**Sheets that contain bromine and their ionisation energy and band gap**

Below you'll find 10 sheets that contain bromine with their ionisation energy and band gap. These are calculated values. The method was LDA, run in GPAW 26.7.0. The structures were not relaxed with the method used here. That step was done with rev-vdW-DF2.

```
crystal	form	ionisation energy (eV)	band gap (eV)
CrBr3	2 layers	6.26	1.2
InBr	2 layers	4.73	1.4
SnPbBr4	single layer	6.75	2.1
GaSBr	single layer	6.56	1.3
CdPbBr4	single layer	6.83	3.0
PbBr2	parallel, Br over Br	6.85	2.5
Al2InTlBr8	2 layers	6.43	2.2
AlTlBr4	2 layers	6.70	2.5
MnZnBr4	2 layers	6.01	1.1
CrGaS2Br2	single layer	5.96	0.2
```

The highest ionisation energy belongs to PbBr2, with 6.85 eV. The lowest belongs to InBr, with 4.73 eV. Crystals with a larger band gap mostly have a higher ionisation energy as well. It is a tendency, not a strict rule. InBr and CrBr3 go against this. InBr has the larger band gap, 1.4 eV against 1.2 eV. Yet its ionisation energy is lower, 4.73 eV against 6.26 eV.